# Ionisation energy and band gap of films with (11-20) faces that contain oxygen

The table lists ionisation energy and band gap for 9 films with (11-20) faces that contain oxygen. We compute every value with LDA, running GPAW 26.7.0. The geometry comes from another method: we relax each crystal structure with PBEsol before computing anything else.

| crystal | crystal structure | film | ionisation energy (eV) | band gap (eV) |
|---|---|---|---|---|
| CdO(11-20) | wurtzite | 9.1 Å | 6.26 | 0.53 |
| Li2NbBiO6(11-20) | R-3 | 7.8 Å | 7.28 | 0.88 |
| LiInO2(11-20) | R-3m | 9.5 Å | 5.81 | 1.53 |
| TaAgO3(11-20) | R-3c | 5.5 Å | 5.92 | 2.08 |
| MgZnO2(11-20) | P3m1 | 6.5 Å | 6.21 | 2.20 |
| LiNbO3(11-20) | R3c | 10.3 Å | 7.28 | 3.08 |
| MgO(11-20) | wurtzite | 9.9 Å | 6.02 | 3.12 |
| MgBeO2(11-20) | P3m1 | 4.5 Å | 5.78 | 3.23 |
| Al2O3(11-20) | R-3 | 9.6 Å | 7.69 | 3.62 |

In this table, ionisation energy and band gap don't track each other in any clear way.